## Computed density, maximum zone-centre phonon frequency without LO shift and minimum optical phonon frequency of crystals that contain iron

For 9 crystals that contain iron, the table gives the density, maximum zone-centre phonon frequency without LO shift and minimum optical phonon frequency as calculated with r2SCAN. The calculations were run in VASP 6.6.1.

<table>
<tr><th>crystal</th><th>structure</th><th>density (g/cm³)</th><th>max. phonon at Γ, no LO shift (cm⁻¹)</th><th>min. optical phonon at Γ (cm⁻¹)</th></tr>
<tr><td>FeB2</td><td>Pnma</td><td>6.043</td><td>951.25</td><td>248</td></tr>
<tr><td>AlFe3</td><td>Cu3Au type</td><td>6.696</td><td>368.21</td><td>245</td></tr>
<tr><td>BaFe2As2</td><td>I4/mmm</td><td>6.798</td><td>319.39</td><td>92</td></tr>
<tr><td>Fe3Si</td><td>Cu3Au type</td><td>6.990</td><td>356.27</td><td>228</td></tr>
<tr><td>FeSe2</td><td>Pnnm</td><td>7.196</td><td>317.74</td><td>152</td></tr>
<tr><td>Fe3Ge</td><td>Cu3Au type</td><td>8.097</td><td>297.12</td><td>192</td></tr>
<tr><td>ThFe2Si2</td><td>I4/mmm</td><td>8.539</td><td>424.35</td><td>131</td></tr>
<tr><td>ZrInFeCo</td><td>F-43m</td><td>8.867</td><td>235.32</td><td>200</td></tr>
<tr><td>VFeBi</td><td>half-Heusler</td><td>10.243</td><td>252.82</td><td>194</td></tr>
</table>

Looking down the columns, the crystals with the higher maximum zone-centre phonon frequency without LO shift usually have the lower density. Compare ThFe2Si2 and BaFe2As2: the maximum zone-centre phonon frequency without LO shift is higher for ThFe2Si2 (424.35 cm⁻¹, against 319.39 cm⁻¹), but the density is higher (8.539 g/cm³, against 6.798 g/cm³). Of all the crystals here, VFeBi has the highest density (10.243 g/cm³), while FeB2 has the lowest (6.043 g/cm³).